Here are the band gap, volume per atom and formation energy I calculated for 14 crystals that contain oxygen, using BEEF-vdW as implemented in VASP 6.6.1.

```
crystal	band gap (eV)	volume per atom (Å³)	formation energy (eV/atom)
Sr3InO (Pm-3m)	0.00	29.17	-1.337
Y3InO (Pm-3m)	0.00	22.11	-1.441
Hf2O (CdI2 type)	0.00	15.55	-1.723
As2SeO2 (I4/mmm)	0.00	15.02	-0.459
Ta2O5 (Cmmm)	2.26	14.19	-2.867
Ti2O (CdI2 type)	0.00	12.37	-1.807
ZrO2 (P2_1/c)	3.70	12.13	-3.489
Zr3HfO8 (P1)	3.75	12.03	-3.514
Mg2NbAlO6 (Fm-3m)	1.67	11.09	-2.458
TiZnO3 (R3c)	2.94	10.77	-2.405
ZrHfGe2O8 (I-4)	3.95	10.74	-2.602
VGaO4 (P2/c)	1.40	10.09	-2.074
RuSiO4 (Cmmm)	0.00	9.42	-1.721
Al2O3 (Cmcm)	4.45	8.47	-2.790
```

- Among the crystals that contain zirconium, of which there are 3, the mean band gap comes to 3.80 eV. The other crystals have a mean of 1.16 eV.
- The band gap and the formation energy broadly run against each other here, so that a larger band gap usually comes with a lower formation energy.
- An example that does not follow the pattern is ZrHfGe2O8, whose band gap of 3.95 eV exceeds the 2.26 eV of Ta2O5, while the formation energy of ZrHfGe2O8 (-2.602 eV/atom) is higher than that of Ta2O5 (-2.867 eV/atom).